### Calculated surface energy and mean nearest-neighbour distance for films that contain ruthenium

The values below were calculated, not measured. They cover surface energy and mean nearest-neighbour distance for 11 films that contain ruthenium and were obtained with PET-MAD-S 1.6 in UPET 0.3.1.

```
crystal           crystal structure    film  surface energy (J/m²)  mean nearest-neighbour distance (Å)
RuMo(11-20)                 WC type   5.5 Å                   2.96                                2.601
RhRu2(0001)               CdI2 type  13.2 Å                   2.86                                2.620
TiRu(110)                 CsCl type  12.9 Å                   2.78                                2.601
TiRu2Si(110)                Heusler  10.5 Å                   2.74                                2.525
IrRu(100)                      C2/m   4.4 Å                   2.44                                2.536
TiNbRu2(110)                Heusler   8.8 Å                   2.37                                2.618
YRu2Si2(100)                 I4/mmm   4.1 Å                   2.36                                2.447
RuP(100)                       Pnma  11.0 Å                   2.26                                2.296
LaRu2Si2(100)                I4/mmm   4.2 Å                   2.04                                2.478
RuSe2(001)                     Pa-3  12.0 Å                   1.06                                2.422
CoNiRuGe6(11-20)               P3m1   4.1 Å                   1.06                                2.371
```

- In mean nearest-neighbour distance, the table spanned 2.296 Å (RuP(100)) to 2.620 Å (RhRu2(0001)).
- In most pairs of crystals, the one with the larger mean nearest-neighbour distance also had the higher surface energy.
- TiNbRu2(110) and TiRu2Si(110) did not fit the tendency. TiNbRu2(110) had the larger mean nearest-neighbour distance, 2.618 Å against 2.525 Å, and still the lower surface energy, 2.37 J/m² against 2.74 J/m².